We calculated the shear modulus and formation energy of 9 crystals that contain niobium with SevenNet-l3i5 in SevenNet 0.13.0. The results are collected in the table below. Keep in mind that a calculated crystal is not necessarily one that can be made. Some of the crystals here exist only on paper.

\begin{tabular}{lrrr}
\hline
crystal & structure & shear modulus (GPa) & formation energy (eV/atom) \\
\hline
NbAgRu2 & Heusler & 36 & 0.1011 \\
NbVW2 & C2/m & 55 & -0.0538 \\
NbW & Cmmm & 51 & -0.0549 \\
Nb5Ga2W & P-4m2 & 65 & -0.1758 \\
TaNb3Sb2As2 & Pmm2 & 48 & -0.3482 \\
TiNbSiC & R3m & 69 & -0.7274 \\
HfNbC2 & Pmmn & 167 & -0.8047 \\
Hf7NbN8 & C2/m & 109 & -1.6994 \\
Ba3ZrNb2O9 & P4/mmm & 77 & -2.9052 \\
\hline
\end{tabular}

The shear modulus and the formation energy tend to move in opposite directions: a higher shear modulus usually goes with a lower formation energy. NbVW2 and TaNb3Sb2As2 do not follow this tendency. NbVW2 has the higher shear modulus (55 GPa against 48 GPa), but its formation energy is higher (-0.0538 eV/atom against -0.3482 eV/atom). HfNbC2 and Ba3ZrNb2O9 break the tendency too. The shear modulus of HfNbC2 is higher, at 167 GPa compared with 77 GPa for Ba3ZrNb2O9, but its formation energy is higher, at -0.8047 eV/atom compared with -2.9052 eV/atom. HfNbC2 has the highest shear modulus, 167 GPa. NbAgRu2 has the lowest, 36 GPa.